For 6 crystals that contain zinc I calculated the Poisson's ratio, maximum zone-centre phonon frequency without LO shift, birefringence and elastic constant C12 with PBEsol, using VASP, and the following table sets out the results.

```
crystal     structure  Poisson's ratio  max. phonon at Γ, no LO shift (cm⁻¹)  birefringence, extraordinary less ordinary index  C12 (GPa)
ScZn2Al3O8       R-3m             0.28                                   710                                              0.08     115.22
ZnBe3SeS3         R3m             0.25                                   614                                              0.02      48.56
MgZnFeH6        F-43m             0.28                                  1962                                              0.00      60.97
Mg3Zn2O5         R-3m             0.27                                   647                                             −0.02     103.36
HfZnO3            R3c             0.32                                   757                                             −0.03     154.58
MgZnSn2O6          R3             0.32                                   610                                             −0.08     136.31
```

If I compare two crystals from the table, the one with the higher elastic constant C12 more often than not has the higher Poisson's ratio. Not every pair fits. For Mg3Zn2O5 and MgZnFeH6 the elastic constant C12 is 103.36 GPa and 60.97 GPa, the Poisson's ratio 0.27 and 0.28, so Mg3Zn2O5 has the lower Poisson's ratio in spite of its higher elastic constant C12.